For 14 crystals of space group Fmm2, the formation energy, density and mean nearest-neighbour distance were calculated with r2SCAN, using VASP. The results are gathered in the table below. The column with the mean atomic mass is not calculated. Its values follow from the formula of each crystal.

| crystal | formation energy (eV/atom) | density (g/cm³) | mean atomic mass (u) | mean nearest-neighbour distance (Å) |
|---|---|---|---|---|
| Fe2SnPb3 | 0.251 | 10.6 | 142.0 | 2.870 |
| Pb4TeSeS2 | −0.584 | 7.6 | 137.4 | 2.935 |
| Sr7CaIn2Bi2 | −0.631 | 4.5 | 108.4 | 3.366 |
| Cs4Si3Te3 | −0.475 | 3.8 | 99.9 | 3.021 |
| Cs4Si3Se3 | −0.602 | 3.7 | 85.3 | 2.876 |
| Cs2Sr8Si3S5 | −1.116 | 3.4 | 67.3 | 2.867 |
| Al3Cu2Pt | −0.342 | 7.9 | 67.2 | 2.442 |
| WMo3N4 | −0.461 | 10.9 | 66.0 | 2.157 |
| Si3Sn | 0.209 | 3.4 | 50.7 | 2.418 |
| Si2SnC | 0.391 | 4.2 | 46.7 | 1.994 |
| Al3NiCu2 | −0.140 | 5.5 | 44.5 | 2.394 |
| HfSi3O8 | −3.154 | 2.7 | 32.6 | 1.635 |
| ZrSi3O8 | −3.121 | 2.1 | 25.3 | 1.638 |
| TiSi3O8 | −3.073 | 1.9 | 21.7 | 1.625 |

The mean nearest-neighbour distance of Sr7CaIn2Bi2, 3.366 Å, is the largest in the table, while that of TiSi3O8, 1.625 Å, is the smallest. There is a tendency in the table for the mean nearest-neighbour distance to be larger where the mean atomic mass is higher. The tendency is not without exceptions. Compare Fe2SnPb3 with Cs4Si3Te3: the mean atomic mass of Fe2SnPb3, 142.0 u, is higher than the 99.9 u of Cs4Si3Te3, and yet the mean nearest-neighbour distance of Fe2SnPb3, 2.870 Å, is smaller than that of Cs4Si3Te3, 3.021 Å.